Results for crystals of space group P2_13: lattice parameter a and density

The following table holds lattice parameter a and density of 10 crystals of space group P2_13, as computed with LDA in VASP 6.6.1.

| crystal | a (Å) | density (g/cm³) |
|---|---|---|
| MnSi | 4.4219 | 6.38 |
| NiSi | 4.4319 | 6.62 |
| FeSi | 4.3728 | 6.67 |
| CoSi | 4.3524 | 7.01 |
| RuSi | 4.6613 | 8.47 |
| BaPtGe | 6.6927 | 8.97 |
| FeGe | 4.5428 | 9.10 |
| AlPt | 4.8383 | 13.02 |
| BeAu | 4.6277 | 13.80 |
| GaPt | 4.8701 | 15.23 |

We see a general tendency for a higher density to go with a larger lattice parameter a. Compare BeAu with BaPtGe: the density of BeAu is higher (13.80 g/cm³ against 8.97 g/cm³), and still its lattice parameter a is smaller, at 4.6277 Å against 6.6927 Å. The density hardly separates BaPtGe (8.97 g/cm³) from FeGe (9.10 g/cm³). The lattice parameter a does, with 6.6927 Å against 4.5428 Å. Among these crystals, 5 contain silicon. Their density averages 7.03 g/cm³, while the rest average 12.02 g/cm³.